The table lists the densities of 19 crystals of space group Pm-3m, calculated with LDA in VASP. Mean atomic masses come from the chemical formulas, not from the calculations.

```
crystal,mean atomic mass (u),density (g/cm³)
Bi,209,10.6
Hg,201,13.7
Re,186,18.9
Lu3PbC,149,12.1
La3AlBi,131,5.2
La3AlSb,113,4.7
Pd,106,10.8
La3AlAs,104,5.0
La3AlP,95,4.8
LaPd3B,94,9.7
NbRu3C,82,10.7
As,75,6.5
Ca3PbO,69,5.4
Ca3AsP,45,2.7
AlFe3B,41,6.6
Ti3AlC,37,4.4
S,32,3.3
P,31,3.7
SrB6,22,3.6
```

The highest density in the table belongs to Re (18.9 g/cm³), the lowest to Ca3AsP (2.7 g/cm³). Crystals with a higher density tend to have a higher mean atomic mass as well. NbRu3C runs against this trend: its density is higher than that of La3AlBi (10.7 g/cm³ against 5.2 g/cm³), yet its mean atomic mass, at 82 u, is lower than the 131 u of La3AlBi. Despite heavier atoms, La3AlBi is less dense than NbRu3C. Each atom takes up 41.9 Å³, against 12.7 Å³, and that accounts for the difference. Taken as a group, the 3 crystals that contain phosphorus have a mean density of 3.7 g/cm³, while the others have one of 8.2 g/cm³. Bi and Pd have nearly the same density (10.6 g/cm³ and 10.8 g/cm³) but clearly different mean atomic masses (209 u and 106 u).

With LDA, volumes usually come out slightly too small, and densities correspondingly slightly too high.